The table below gives the lattice parameter c and mean nearest-neighbour distance of 15 crystals of space group Cmmm, as calculated with PBEsol+U in SIESTA. The mean atomic mass in the table was not calculated but follows from the formula of each crystal. These results say nothing about whether each crystal can be made, and some of the crystals exist only on paper.

```json
[
  {"crystal": "NaCoF4", "c (Å)": 3.13, "mean atomic mass (u)": 26, "mean nearest-neighbour distance (Å)": 1.96},
  {"crystal": "SiGeO4", "c (Å)": 2.81, "mean atomic mass (u)": 27, "mean nearest-neighbour distance (Å)": 1.82},
  {"crystal": "ZrTi2Pb3O9", "c (Å)": 4.04, "mean atomic mass (u)": 64, "mean nearest-neighbour distance (Å)": 2.12},
  {"crystal": "GeSnO4", "c (Å)": 3.11, "mean atomic mass (u)": 43, "mean nearest-neighbour distance (Å)": 1.95},
  {"crystal": "SnSiO4", "c (Å)": 2.98, "mean atomic mass (u)": 35, "mean nearest-neighbour distance (Å)": 1.84},
  {"crystal": "HfSiO4", "c (Å)": 2.96, "mean atomic mass (u)": 45, "mean nearest-neighbour distance (Å)": 1.85},
  {"crystal": "Ba2SrHfTi2O9", "c (Å)": 4.04, "mean atomic mass (u)": 52, "mean nearest-neighbour distance (Å)": 2.15},
  {"crystal": "Ti2SnPb3O9", "c (Å)": 4.02, "mean atomic mass (u)": 65, "mean nearest-neighbour distance (Å)": 2.12},
  {"crystal": "TiSiO4", "c (Å)": 2.82, "mean atomic mass (u)": 23, "mean nearest-neighbour distance (Å)": 1.83},
  {"crystal": "TiGeO4", "c (Å)": 2.94, "mean atomic mass (u)": 31, "mean nearest-neighbour distance (Å)": 1.93},
  {"crystal": "HfTi2Pb3O9", "c (Å)": 4.03, "mean atomic mass (u)": 69, "mean nearest-neighbour distance (Å)": 2.12},
  {"crystal": "Ba2SrTi3O9", "c (Å)": 3.97, "mean atomic mass (u)": 43, "mean nearest-neighbour distance (Å)": 2.14},
  {"crystal": "Ba2SrHf2TiO9", "c (Å)": 4.10, "mean atomic mass (u)": 61, "mean nearest-neighbour distance (Å)": 2.17},
  {"crystal": "Ba3Ti2SnO9", "c (Å)": 4.06, "mean atomic mass (u)": 51, "mean nearest-neighbour distance (Å)": 2.16},
  {"crystal": "Ba2SrHf3O9", "c (Å)": 4.14, "mean atomic mass (u)": 69, "mean nearest-neighbour distance (Å)": 2.23}
]
```

Where the lattice parameter c is larger, the mean nearest-neighbour distance is mostly larger too. This does not hold for ZrTi2Pb3O9 and Ba2SrTi3O9. The lattice parameter c of ZrTi2Pb3O9 is larger (4.04 Å against 3.97 Å), but its mean nearest-neighbour distance is smaller, at 2.12 Å against 2.14 Å. The mean nearest-neighbour distance is largest for Ba2SrHf3O9 (2.23 Å) and smallest for SiGeO4 (1.82 Å).